Point defects in crystals that contain sulfur: defect formation energy and gap between filled and empty levels

This table covers 8 point defects in crystals that contain sulfur. For each of them it gives the defect formation energy and gap between filled and empty levels. The values come from LDA calculations run in SIESTA.

| crystal | crystal structure | defect | defect formation energy (eV) | gap between filled and empty levels (eV) |
|---|---|---|---|---|
| Hg2SeS | P3m1 | O interstitial, −0.75% biaxial strain in the (0001) plane, cell of 37 atoms | -0.299 | 0.00 |
| ZrSn3S8 | C2/m | H interstitial, cell of 25 atoms | -0.288 | 0.00 |
| PbS | rock salt | Pb vacancy, cell of 31 atoms | 1.263 | 0.00 |
| TiS2 | CdI2 type | N interstitial, +1% biaxial strain in the (0001) plane, cell of 28 atoms | 0.674 | 0.00 |
| Mo2TeSeS2 | P3m1 | Te-on-Mo antisite (next to 6 S), cell of 24 atoms | 5.489 | 0.04 |
| In2SeS | – | S vacancy, sheet, cell of 35 atoms | 2.617 | 0.96 |
| AlGa2InS6 | R3 | S vacancy (site 2 of 2), cell of 29 atoms | 2.537 | 1.00 |
| Pt3Se5S | – | Pt-on-Se antisite (site 3 of 5), sheet, cell of 27 atoms | 2.345 | 1.24 |

Where the gap between filled and empty levels is larger, the defect formation energy is mostly higher too. An exception appears with the Pt-on-Se antisite in Pt3Se5S and the Te-on-Mo antisite in Mo2TeSeS2. With 1.24 eV, the Pt-on-Se antisite in Pt3Se5S has the larger gap between filled and empty levels, while the Te-on-Mo antisite in Mo2TeSeS2 has 0.04 eV. The defect formation energy of the Pt-on-Se antisite in Pt3Se5S, 2.345 eV, is lower than the 5.489 eV of the Te-on-Mo antisite in Mo2TeSeS2. The defects are neutral. Their energies refer to atoms exchanged with the pure elements.